# The net spin moment per atom and density of elemental crystals

This table holds calculated net spin moment per atom and density for 6 elemental crystals. The method was WC, run in SIESTA 5.4.2.

| crystal | structure | net moment per atom (μB) | density (g/cm³) |
|---|---|---|---|
| Co | hcp | 1.582 | 9.37 |
| Co | fcc | 1.615 | 9.34 |
| Ni | hcp | 0.642 | 9.30 |
| Ni | bcc | 0.565 | 9.20 |
| Fe | I4/mmm | 0.000 | 8.92 |
| Fe | bcc | 2.170 | 8.42 |

No clear trend links the density to the net spin moment per atom in these crystals. The net spin moment per atom is largest for Fe (bcc) and smallest for Fe (I4/mmm). The values are 2.170 μB and 0.000 μB.